Computed data for crystals of three elements: band gap, longitudinal speed of sound and shear modulus

All values in the table were calculated with PBEsol in Quantum ESPRESSO and give the band gap, longitudinal speed of sound and shear modulus of 10 crystals of three elements.

```
crystal      structure  band gap (eV)  longitudinal speed of sound (km/s)  shear modulus (GPa)
Ga3AlN4          P-43m            2.3                                7.85               108.01
YScO3         P6_3/mmc            3.2                                7.57                72.81
LiNiH2          P4/mmm            0.0                                6.89                71.92
CoW2B2            Immm            0.0                                6.72               227.97
LaNi2P2         I4/mmm            0.0                                5.98                85.80
NbRuSb    half-Heusler            0.3                                5.54                70.78
GaAlAs2          I-42d            1.2                                5.30                41.14
SnSb2O6          P-31m            1.0                                5.18                43.19
Y3PbS4           Pm-3m            0.0                                5.02                43.26
Mg3PbSe4         P-43m            1.3                                3.39                 4.43
```

In general, the shear modulus is higher for crystals whose longitudinal speed of sound is higher. YScO3 runs against this tendency: its longitudinal speed of sound is higher than that of CoW2B2 (7.57 km/s vs. 6.72 km/s), but its shear modulus is lower (72.81 GPa vs. 227.97 GPa).